Computed minimum direct gap, effective electron mass and minimum optical phonon frequency of crystals of space group Pc

We run VASP 6.6.1 with PBEsol on 6 crystals of space group Pc and report their calculated minimum direct gap, effective electron mass and minimum optical phonon frequency in the table. The mean atomic mass does not come from the calculations but follows from the formula.

```
crystal    mean atomic mass (u)  minimum direct gap (eV)  electron mass (mₑ)  min. optical phonon at Γ (cm⁻¹)
Pt2GeCO2                   84.5                    0.666               0.402                            75.95
Zn2GeSnN4                  47.3                    0.779               0.106                           107.69
Mg2GeSnN4                  37.0                    1.797               0.198                           119.85
ScTaO4                     48.3                    3.040               1.217                           130.82
ZrGeO4                     38.0                    3.547               0.943                           107.72
Mg2SiGeN4                  25.7                    3.578               0.300                           168.58
```

At 168.58 cm⁻¹, the minimum optical phonon frequency of Mg2SiGeN4 exceeds that of every other crystal here, and at 75.95 cm⁻¹, the minimum optical phonon frequency of Pt2GeCO2 falls below all the rest. A larger minimum direct gap tends to go with a higher minimum optical phonon frequency in this set. ZrGeO4 and Mg2GeSnN4 run against this tendency: ZrGeO4 has the larger minimum direct gap of the two (3.547 eV against 1.797 eV), yet its minimum optical phonon frequency, 107.72 cm⁻¹, is lower than that of Mg2GeSnN4, 119.85 cm⁻¹. ZrGeO4 and Mg2SiGeN4 have nearly the same minimum direct gap (3.547 eV and 3.578 eV) but clearly different values of the minimum optical phonon frequency (107.72 cm⁻¹ and 168.58 cm⁻¹). For the 3 crystals that contain oxygen, the mean minimum optical phonon frequency is 104.83 cm⁻¹, while the remaining crystals average 132.04 cm⁻¹. These results leave open whether all of the crystals can be made. Several exist only on paper.